Minimum direct gap and volume per atom in crystals of three elements, calculated values

Each row gives one of 6 crystals of three elements, with the minimum direct gap and volume per atom calculated with PBEsol in the unnamed code.

| crystal | structure | minimum direct gap (eV) | volume per atom (Å³) |
|---|---|---|---|
| Ca2MgTe3 | Cc | 2.8 | 39.5 |
| Cd4SeS3 | Pmm2 | 0.8 | 25.5 |
| ZrTiO4 | Pmn2_1 | 3.4 | 18.8 |
| MgNb2S4 | Pnnm | 0.9 | 17.6 |
| ZrSn2N4 | Pm | 0.8 | 16.3 |
| Ca5Zn2O7 | C2/m | 3.3 | 12.5 |

The volume per atom ranges from 12.5 Å³ for Ca5Zn2O7 to 39.5 Å³ for Ca2MgTe3. The minimum direct gap and the volume per atom vary here without a clear connection.